Crystals of space group Fm-3m: elastic constant C44 and lattice parameter a

For 15 crystals of space group Fm-3m the table gives elastic constant C44 and lattice parameter a. The numbers were calculated with rigid-ion Morse, run in LAMMPS 22 Jul 2025. Unlike the other columns, the mean atomic mass is fixed by the formula rather than calculated.

```
crystal    C44 (GPa)   a (Å)  mean atomic mass (u)
Ca2SiGeO6        176   7.388                    28
Ca6GeO8           57   9.418                    29
Ca2TiSnO6         96   7.859                    34
BaCaTi2O6        127   7.864                    37
Ba2TiSiO6        157   7.841                    45
BaCaZr2O6         74   8.324                    46
SrCaSn2O6         85   8.084                    46
Sr2ZrSnO6         80   8.226                    48
Sr6ZrO8           34  10.205                    50
BaSrZr2O6         78   8.356                    50
Ba2ZrTiO6        105   8.185                    51
BaCaSn2O6         90   8.148                    51
Ba2TiSnO6        113   8.123                    54
Ba2ZrSnO6         90   8.319                    58
Ba6GeO8           30  10.666                    68
```

As the elastic constant C44 goes up, the lattice parameter a mostly goes down. Ba2ZrTiO6 breaks this: its elastic constant C44 is higher than that of SrCaSn2O6, 105 GPa against 85 GPa, yet its lattice parameter a is larger, 8.185 Å against 8.084 Å. Looking at elastic constant C44, the range runs from 30 GPa for Ba6GeO8 up to 176 GPa for Ca2SiGeO6.